### A table of densities of states near the Fermi level for crystals of space group C2/m that contain copper

Using VASP with LDA, I calculated the densities of states near the Fermi level of 6 crystals of space group C2/m that contain copper, and these are the values. The mean atomic mass is not a calculated result but follows from the formula.

| crystal | mean atomic mass (u) | DOS within 0.2 eV of the Fermi level (states/eV per atom) |
|---|---|---|
| NiCu4 | 62.58 | 0.429 |
| Be3Cu | 22.65 | 0.157 |
| NiCu5 | 62.74 | 0.396 |
| Zn3CuO4 | 40.46 | 0.198 |
| AlCu | 45.26 | 0.197 |
| GaCo2CuO4 | 39.39 | 0.308 |

The highest density of states near the Fermi level I found is that of NiCu4 (0.429 states/eV per atom). The lowest density of states near the Fermi level is that of Be3Cu (0.157 states/eV per atom). Most crystals with a higher density of states near the Fermi level also have a higher mean atomic mass. An exception to this tendency: GaCo2CuO4 has a density of states near the Fermi level of 0.308 states/eV per atom, above the 0.197 states/eV per atom of AlCu, but its mean atomic mass (39.39 u) is lower than that of AlCu (45.26 u).